# Results for crystals of two elements: band gaps

The table lists the band gaps of 9 crystals of two elements, calculated with PW91 in GPAW 26.7.0. The crystal structures come from a prior relaxation with rev-vdW-DF2. The mean atomic mass in the table follows from the formula and is not a calculated result.

```
crystal  structure  mean atomic mass (u)  band gap (eV)
SnTe     NiAs type                123.16           0.00
BAs           P3m1                 42.87           0.51
GaN       P6_3/mmc                 41.87           1.40
SnTe          Cmcm                123.16           0.00
MoSe2     P6_3/mmc                 84.63           0.83
GeSe     NiAs type                 75.80           0.00
PbSe          Cmcm                143.09           0.73
GeSe           R3m                 75.80           0.45
FeCl2         R-3m                 42.25           0.00
```

In this table, the mean atomic mass and the band gap show no clear relation. GaN and FeCl2 have nearly the same mean atomic mass (41.87 u and 42.25 u) but clearly different values of the band gap (1.40 eV and 0.00 eV).